# Shear modulus, volume per atom and Debye temperature of crystals of space group I-4

For 6 crystals of space group I-4, the shear modulus, volume per atom and Debye temperature were calculated with PBE+D3(BJ), using CP2K, and the results are collected in the following table.

| crystal | shear modulus (GPa) | volume per atom (Å³) | elastic Debye temperature (K) |
|---|---|---|---|
| InTlTe5 | 15 | 34.387 | 154.0 |
| LiIn2CuTe4 | 16 | 31.088 | 180.6 |
| AlGaIn2Sb4 | 25 | 32.040 | 228.7 |
| GaCu2BSe4 | 34 | 19.404 | 304.0 |
| GaPO4 | 19 | 14.615 | 328.8 |
| BPO4 | 65 | 10.491 | 720.5 |

In general, the shear modulus increases with the Debye temperature, although the correspondence is not strict. One departure concerns GaPO4 and AlGaIn2Sb4. With a Debye temperature of 328.8 K, GaPO4 exceeds AlGaIn2Sb4 (228.7 K), while its shear modulus, at 19 GPa, is lower than that of AlGaIn2Sb4, at 25 GPa. At the extremes of the table are BPO4, whose shear modulus of 65 GPa is the highest shear modulus listed, and InTlTe5, whose shear modulus of 15 GPa is the lowest shear modulus.